# Crystals of space group Imm2 and their shear modulus, density and mean nearest-neighbour distance

We look at the shear modulus, density and mean nearest-neighbour distance of 7 crystals of space group Imm2. The numbers are calculated, not measured. The method is PET-OMat-S, and the program is UPET 0.3.1.

\begin{tabular}{lrrr}
\hline
crystal & shear modulus (GPa) & density (g/cm³) & mean nearest-neighbour distance (Å) \\
\hline
BaAl2In2 & 16 & 5.123 & 2.97 \\
NaCdAu2Ge2 & 14 & 8.806 & 2.75 \\
V4Mn4N & 91 & 7.122 & 2.05 \\
CoIrRuSi6 & 61 & 6.728 & 2.33 \\
AlGa2In2P5 & 39 & 3.983 & 2.43 \\
Al2GaIn2N5 & 86 & 5.476 & 1.96 \\
LiYAlSi2 & 30 & 3.098 & 2.64 \\
\hline
\end{tabular}

A higher shear modulus usually means a smaller mean nearest-neighbour distance in this table. The link is a tendency, not an exact one. BaAl2In2 and NaCdAu2Ge2 do not fit the tendency. BaAl2In2 has a higher shear modulus (16 GPa, against 14 GPa for NaCdAu2Ge2). Its mean nearest-neighbour distance is larger all the same (2.97 Å, against 2.75 Å). Of all crystals in the table, V4Mn4N has the highest shear modulus, at 91 GPa. The lowest shear modulus belongs to NaCdAu2Ge2, at 14 GPa.